The table below lists density and volume per atom for 9 crystals that contain tantalum, calculated with PBEsol in the unnamed code. The mean atomic masses were worked out from the formulas alone.

```
crystal      structure  density (g/cm³)  volume per atom (Å³)  mean atomic mass (u)
ZrTiTa2W2         Pmma            13.67                17.587                 144.8
Ti2Ta             Cmcm             8.98                17.064                  92.2
Ta5Ge3        P6_3/mcm            14.23                16.377                 140.3
Ti6TaCu4Mo      I4/mmm             7.69                14.720                  68.2
Ta2W3Si8Ge2       Fmm2            10.11                14.056                  85.6
Ta2C              R-3m            15.10                13.702                 124.6
Ta3NbCr8          P3m1            10.80                13.477                  87.6
TaVO4           Pmn2_1             7.49                10.929                  49.3
TaVO4            P-4m2             8.36                 9.790                  49.3
```

Crystals with a higher mean atomic mass tend to have a higher density as well, though not in every case. For ZrTiTa2W2 and Ta2C the order is different: ZrTiTa2W2 has the higher mean atomic mass (144.8 u versus 124.6 u), while its density (13.67 g/cm³) is lower than that of Ta2C (15.10 g/cm³). Although ZrTiTa2W2 has heavier atoms than Ta2C, its density is lower. This comes entirely from the volume per atom, which is 17.587 Å³ for ZrTiTa2W2 and 13.702 Å³ for Ta2C. Density is mean atomic mass divided by that volume, so the extra room more than offsets the extra mass.